For 14 point defects in crystals that contain cadmium, the table gives the defect formation energy and maximum gap near the Fermi level, as calculated with PBEsol in GPAW 26.7.0.

| crystal | crystal structure | defect | defect formation energy (eV) | max. gap near the Fermi level (eV) |
|---|---|---|---|---|
| Ga2CdSe4 | I-4 | Se vacancy, +3% biaxial strain in the (001) plane, cell of 34 atoms | 2.34 | 1.463 |
| Mg3Zn3CdHg5S12 | P31m | S vacancy (site 4 of 6), cell of 23 atoms | 1.70 | 1.220 |
| ZnCd3S4 | P3m1 | Cd-on-Zn antisite, cell of 32 atoms | 0.14 | 1.149 |
| Zn3Cd3SeS5 | P3m1 | Cd vacancy (site 1 of 3), cell of 35 atoms | 3.71 | 1.058 |
| CdHgSnS4 | I-4 | Cd-on-Hg antisite, cell of 35 atoms | -0.81 | 1.000 |
| Zn5CdO6 | R3 | O vacancy (site 3 of 4), cell of 23 atoms | 3.98 | 0.999 |
| CdZnS2 | P-4m2 | Zn-on-S antisite, cell of 32 atoms | 4.05 | 0.977 |
| Cd5HgS6 | Pm | Cd vacancy (site 3 of 5), cell of 23 atoms | 3.89 | 0.875 |
| ZnCd3Te4 | P-43m | Cd-on-Zn antisite, cell of 32 atoms | -0.01 | 0.760 |
| Cd4SeS3 | P3m1 | Se-on-S antisite (site 2 of 3), cell of 32 atoms | 0.17 | 0.725 |
| Cd2HgS3 | I-4m2 | Hg vacancy, +1% biaxial strain in the (001) plane, cell of 29 atoms | 3.04 | 0.710 |
| MgCd3Te2Se2 | Pm | Te interstitial, cell of 33 atoms | 1.41 | 0.551 |
| ZnCdHg2S4 | Amm2 | Li interstitial, cell of 33 atoms | -0.70 | 0.323 |
| Zn2CdO3 | Cm | Cd-on-Zn antisite (site 2 of 4), cell of 36 atoms | 0.96 | 0.267 |

Maximum gap near the Fermi level and defect formation energy appear unrelated in these data.

Defects: neutral. Reference for exchanged atoms: the pure elements.